Crystals of three elements compared by maximum zone-centre phonon frequency without LO shift and minimum optical phonon frequency

The table below gathers 10 crystals of three elements and gives their maximum zone-centre phonon frequency without LO shift and minimum optical phonon frequency, all calculated with SevenNet-l3i5 in SevenNet.

| crystal | max. phonon at Γ, no LO shift (cm⁻¹) | min. optical phonon at Γ (cm⁻¹) |
|---|---|---|
| CoRu3Mo2 (Cm) | 241.46 | 72 |
| Sc2BN3 (P-3m1) | 707.69 | −836 |
| Cu3Rh3Sn2 (R-3m) | 203.67 | 37 |
| FeRu2Bi (Heusler) | 147.73 | 74 |
| PdIrSi2 (P2_1/m) | 389.75 | 46 |
| LiCu2F4 (spinel) | 391.83 | −132 |
| NbGaC2 (P6_3mc) | 808.67 | 96 |
| YNiBi (half-Heusler) | 167.55 | 121 |
| YScO3 (R32) | 580.29 | 155 |
| Al2CuSe4 (spinel) | 288.55 | 77 |

The maximum zone-centre phonon frequency without LO shift spans a range from 147.73 cm⁻¹ for FeRu2Bi up to 808.67 cm⁻¹ for NbGaC2. No consistent relation between the minimum optical phonon frequency and the maximum zone-centre phonon frequency without LO shift emerges from these values. In the table of phonon frequencies, a negative entry is the usual way of writing an imaginary frequency, and its presence tells us that the structure is not stable in this form.